Summary of gap between filled and empty levels and maximum atomic spin moment for point defects in crystals that contain oxygen

The following table summarises gap between filled and empty levels and maximum atomic spin moment for 10 point defects in crystals that contain oxygen. The values were computed in VASP 6.6.1 at the LAK level. Structures relaxed previously with r2SCAN were used for these calculations.

\begin{tabular}{lrrrr}
\hline
crystal & crystal structure & defect & gap between filled and empty levels (eV) & max. spin moment of an atom (μB) \\
\hline
MgO & rock salt & H interstitial, cell of 33 atoms & 2.09 & 0.31 \\
MnSe2O6 & P2\_1/c & 25\% Sb & 1.17 & 2.87 \\
YNbO4 & P2/c & Cu interstitial, cell of 25 atoms & 0.38 & 0.77 \\
In2CdO4 & spinel & Cd vacancy, cell of 27 atoms & 0.30 & 0.44 \\
Si3GeO8 & C2 & Al-doped, cell of 24 atoms & 0.09 & 0.17 \\
TiSiO4 & F-43m & Al-doped, cell of 24 atoms & 0.00 & 0.12 \\
MgZn4O5 & Cm & Zn vacancy (site 3 of 4), cell of 29 atoms & 0.00 & 0.28 \\
TaVO5 & P4/nmm & Sn-doped, cell of 28 atoms & 0.00 & 0.09 \\
MgO2 & Pa-3 & 6.25\% B & 0.00 & 0.12 \\
Ag3SeNO3 & R3c & Sn-doped, cell of 32 atoms & 0.00 & 0.25 \\
\hline
\end{tabular}

Crystals with a larger gap between filled and empty levels tend to have a larger maximum atomic spin moment as well, though not without exceptions. The tendency does not hold for the H interstitial in MgO compared with the Cu interstitial in YNbO4. With gap between filled and empty levels values of 2.09 eV and 0.38 eV, their maximum atomic spin moments are 0.31 μB and 0.77 μB, so the maximum atomic spin moment of the H interstitial in MgO is smaller.